## Calculated values of estimated Vickers hardness and Debye temperature for crystals that contain tin

This table collects our r2SCAN results for the estimated Vickers hardness and Debye temperature of 9 crystals that contain tin. We run all calculations in the unnamed plane-wave code.

| crystal | structure | estimated Vickers hardness (GPa) | elastic Debye temperature (K) |
|---|---|---|---|
| SiGe6Sn5 | P31m | 6 | 294.60 |
| Ge11Sn | P3m1 | 7 | 343.55 |
| Si6GeSn | Cm | 9 | 490.66 |
| SiSn7 | P3m1 | 4 | 230.99 |
| SiSn | Imm2 | 6 | 329.28 |
| Ge7Sn | Pmn2_1 | 7 | 330.78 |
| SiSn | P-6m2 | 6 | 333.24 |
| SiSn | zinc blende | 6 | 335.63 |
| Si2Ge3Sn | P3m1 | 8 | 383.06 |

We see estimated Vickers hardness and Debye temperature move together in most rows: a crystal with a higher estimated Vickers hardness usually has a higher Debye temperature. Ge7Sn and SiSn (zinc blende) go against this tendency: Ge7Sn has the higher estimated Vickers hardness (7 GPa against 6 GPa), yet its Debye temperature is lower, 330.78 K against 335.63 K.